Calculated density, formation energy and mean nearest-neighbour distance of crystals that contain niobium

For 14 crystals that contain niobium, the density, formation energy and mean nearest-neighbour distance were calculated with MACE-MPA-0 using MACE and are given below.

| crystal | structure | density (g/cm³) | formation energy (eV/atom) | mean nearest-neighbour distance (Å) |
|---|---|---|---|---|
| Hf4NbC5 | I4/mmm | 11.69 | -0.9391 | 2.29 |
| TaNbCo6 | P-6m2 | 10.67 | -0.1853 | 2.50 |
| Ta2Nb3N5 | C2/m | 10.48 | -0.9655 | 2.13 |
| TaNb2N3 | P-62m | 10.36 | -1.0866 | 2.22 |
| TaNbAsP | Pmm2 | 9.54 | -0.7453 | 2.55 |
| TaNb2C3 | Cm | 9.49 | -0.2160 | 2.27 |
| Nb15In | Pm-3m | 8.51 | -0.0045 | 2.85 |
| Nb5Te4 | I4/m | 8.30 | -0.3961 | 2.82 |
| Nb4C3 | R-3m | 7.67 | -0.5336 | 2.20 |
| TiNbN2 | P4/mmm | 6.82 | -1.3499 | 2.17 |
| BaCaZrNbO6 | Cm | 5.26 | -3.0767 | 2.16 |
| NbAl6Mo | P4/mmm | 4.85 | -0.3845 | 2.66 |
| CsNbO3 | P4mm | 4.72 | -2.5187 | 2.16 |
| Ca4Nb2O9 | P-3m1 | 3.68 | -2.9218 | 2.10 |

Crystals with a larger mean nearest-neighbour distance mostly have a higher formation energy as well. The tendency fails for TaNbAsP and TaNb2C3. Although TaNbAsP has the larger mean nearest-neighbour distance, 2.55 Å against 2.27 Å, its formation energy of -0.7453 eV/atom is lower than the -0.2160 eV/atom of TaNb2C3. The highest formation energy belongs to Nb15In (-0.0045 eV/atom). The lowest belongs to BaCaZrNbO6 (-3.0767 eV/atom).